Using the unnamed code, we computed the density and volume per atom of 13 crystals of space group P4/mmm at the HSE12s level. The results are listed in the table. The mean atomic mass listed in the table is not a calculated quantity but follows directly from the chemical formula.

```
crystal   density (g/cm³)  mean atomic mass (u)  volume per atom (Å³)
Ti2Pb2O5             7.89                 65.57                 13.79
Ti3In                5.96                 64.61                 18.01
SrYFe2O5             5.55                 40.91                 12.25
CaYFe2O5             4.93                 35.63                 12.01
In4CoPd              8.43                104.11                 20.49
Pt2B                17.42                133.66                 12.74
Sr2Ti2O5             5.07                 39.00                 12.78
ZrNbN2               7.94                 53.04                 11.10
Al3NiRh2             7.62                 57.58                 12.55
Al3NiRu2             7.47                 56.96                 12.66
In4CuPd              8.07                104.87                 21.57
BaYFe2O5             6.09                 46.44                 12.65
InMo3                9.94                100.67                 16.82
```

The volume per atom ranges from 11.10 Å³ for ZrNbN2 to 21.57 Å³ for In4CuPd. A larger volume per atom is, for most of the crystals, accompanied by a higher mean atomic mass. Comparing Ti3In and Pt2B shows a deviation from this behaviour, since Ti3In combines a larger volume per atom (18.01 Å³ against 12.74 Å³) with a mean atomic mass that is lower (64.61 u against 133.66 u). A similar inversion also appears for Sr2Ti2O5 relative to Al3NiRh2: its volume per atom is larger (12.78 Å³ against 12.55 Å³), while its mean atomic mass of 39.00 u is lower than the value of 57.58 u obtained for Al3NiRh2. The volume per atom grows steadily along CaYFe2O5 12.01 Å³, SrYFe2O5 12.25 Å³, BaYFe2O5 12.65 Å³, a series in which one element descends through its group while the rest of the composition is unchanged. For the 4 crystals that contain indium, we obtain a mean volume per atom of 19.22 Å³, while the rest average 12.50 Å³.

The calculations leave open whether all of the crystals considered can be made, as some of them exist only on paper.